Calculations with LDA, carried out in Quantum ESPRESSO, yielded the densities of states near the Fermi level of the 11 crystals that contain oxygen shown in the table. The geometries were taken from an earlier relaxation with PBE. The mean atomic mass follows from the composition and is therefore not a calculated result.

```
crystal     structure  DOS within 0.2 eV of the Fermi level (states/eV per atom)  mean atomic mass (u)
PdO2         I4_1/amd                                                       0.57                  46.1
Ba2TiNbO6      P4/mmm                                                       0.21                  51.1
BaSrMgReO6      F-43m                                                       0.50                  53.1
BaSrHfNbO6       Pmmm                                                       0.27                  59.2
Ba2HfCrO6      P4/mmm                                                       0.39                  60.1
Sr2PbO3          Immm                                                       0.15                  71.7
WO2          P4_2/mnm                                                       0.27                  71.9
Zn6SnPbO2       Fm-3m                                                       0.39                  75.0
TaSO             Cmmm                                                       0.52                  76.3
Ba3NiP2O       P4/mmm                                                       0.61                  78.4
TaSnPb2O6      P4/mmm                                                       0.29                  81.0
```

Values of density of states near the Fermi level extend from 0.15 states/eV per atom, calculated for Sr2PbO3, up to 0.61 states/eV per atom, calculated for Ba3NiP2O. The mean atomic mass shows no clear dependence on the density of states near the Fermi level among these crystals.